None of the values in this table are measured. The density and formation energy of these 14 crystals of space group R3m come from PBE calculations carried out in VASP 6.6.1.

\begin{tabular}{lrr}
\hline
crystal & density (g/cm³) & formation energy (eV/atom) \\
\hline
In5Sb3P2 & 5.147 & -0.1147 \\
Ba4Ti3SnO12 & 6.042 & -2.8697 \\
BiSb7 & 6.735 & 0.0055 \\
Mg2Cd3SeS4 & 3.848 & -0.9195 \\
ZnBeTeSe & 5.037 & -0.5537 \\
Mg2Zn3O5 & 4.383 & -1.9179 \\
Al3Ga2Sb4As & 4.513 & -0.2025 \\
Ga3In4As7 & 5.216 & -0.2592 \\
Si4GePbN8 & 6.029 & -0.2143 \\
In3B2Sb3As2 & 5.458 & 0.4343 \\
Si9C & 2.382 & 0.1872 \\
SnPb6Te6Se & 7.645 & -0.4145 \\
Ga3Sb4As7 & 4.792 & -0.0400 \\
AlIn4Sb3P2 & 4.882 & -0.1289 \\
\hline
\end{tabular}

Knowing the density of a crystal here tells you little about its formation energy. Among the crystals that contain antimony, of which there are 6, the formation energy averages -0.0077 eV/atom. The rest of the table averages -0.8702 eV/atom.